Calculated values of the substitution energy, distance to the site's neighbours and change in volume per atom are reported here for 18 gold-doped crystals. All calculations were carried out in Quantum ESPRESSO 7.5 at the PBE level.

<table>
<tr><th>crystal</th><th>crystal structure</th><th>defect</th><th>substitution energy (eV)</th><th>mean distance to neighbours (Å)</th><th>change in volume (%)</th></tr>
<tr><td>MgSiN2</td><td>R-3m</td><td>Au-doped, cell of 28 atoms</td><td>6.65</td><td>2.29</td><td>4.02</td></tr>
<tr><td>MgSn2O3</td><td>P2_1/m</td><td>Au-doped, cell of 24 atoms</td><td>5.66</td><td>2.16</td><td>2.19</td></tr>
<tr><td>MgZnGeO4</td><td>Imma</td><td>Au-doped, cell of 28 atoms</td><td>4.65</td><td>2.29</td><td>3.44</td></tr>
<tr><td>ZnBeO2</td><td>I-42d</td><td>Au-doped, cell of 40 atoms</td><td>4.65</td><td>2.19</td><td>1.61</td></tr>
<tr><td>Al2Ru</td><td>I4/mmm</td><td>Au-doped, cell of 27 atoms</td><td>1.83</td><td>2.86</td><td>1.88</td></tr>
<tr><td>PdPt3Si4</td><td>Pm</td><td>Au-doped, cell of 32 atoms</td><td>1.60</td><td>2.74</td><td>0.91</td></tr>
<tr><td>Hf2NiPtGe2</td><td>P-4m2</td><td>Au-doped, cell of 24 atoms</td><td>1.23</td><td>2.70</td><td>2.48</td></tr>
<tr><td>Fe7Co</td><td>Im-3m</td><td>Au-doped, cell of 32 atoms</td><td>0.89</td><td>2.59</td><td>3.01</td></tr>
<tr><td>BaPtSi</td><td>P2_13</td><td>Au-doped, cell of 24 atoms</td><td>0.85</td><td>2.50</td><td>0.69</td></tr>
<tr><td>PtSb</td><td>NiAs type</td><td>Au-doped, cell of 32 atoms</td><td>0.77</td><td>2.86</td><td>0.78</td></tr>
<tr><td>HgCdTe2</td><td>R3m</td><td>Au-doped, cell of 28 atoms</td><td>0.66</td><td>2.76</td><td>-1.32</td></tr>
<tr><td>ZnHg2Te3</td><td>C2</td><td>Au-doped, cell of 24 atoms</td><td>0.47</td><td>2.67</td><td>-2.38</td></tr>
<tr><td>Pt2Rh</td><td>CdI2 type</td><td>Au-doped, +1.5% biaxial strain in the (0001) plane, cell of 27 atoms</td><td>0.45</td><td>2.81</td><td>0.63</td></tr>
<tr><td>PdIrGe</td><td>P4/nmm</td><td>Au-doped, cell of 24 atoms</td><td>0.38</td><td>2.42</td><td>1.15</td></tr>
<tr><td>Pt</td><td>hcp</td><td>Au-doped, cell of 36 atoms</td><td>0.29</td><td>2.83</td><td>0.35</td></tr>
<tr><td>Pd</td><td>fcc</td><td>Au-doped, cell of 27 atoms</td><td>-0.17</td><td>2.81</td><td>0.64</td></tr>
<tr><td>SrIr2</td><td>cubic Laves</td><td>Au-doped, cell of 24 atoms</td><td>-0.71</td><td>2.84</td><td>1.08</td></tr>
<tr><td>Na2Pt</td><td>Cmcm</td><td>Au-doped, +1.5% biaxial strain in the (10-10) plane, cell of 24 atoms</td><td>-0.95</td><td>3.21</td><td>0.48</td></tr>
</table>

The smallest change in volume per atom was calculated for Au-doped ZnHg2Te3 and the largest for Au-doped MgSiN2, with values of -2.38 % and 4.02 % respectively. Crystals with a higher substitution energy tend to have a larger change in volume per atom as well. One exception is given by Au-doped HgCdTe2, whose substitution energy (0.66 eV) is higher than that of Au-doped SrIr2 (-0.71 eV) while its change in volume per atom (-1.32 %) is smaller than that of Au-doped SrIr2 (1.08 %). A mean change in volume per atom of 3.22 % is found for the 3 crystals that contain magnesium, compared with 0.80 % for the rest. The energies listed are those of neutral defects, with the atoms added or removed taken from or given to the pure elements.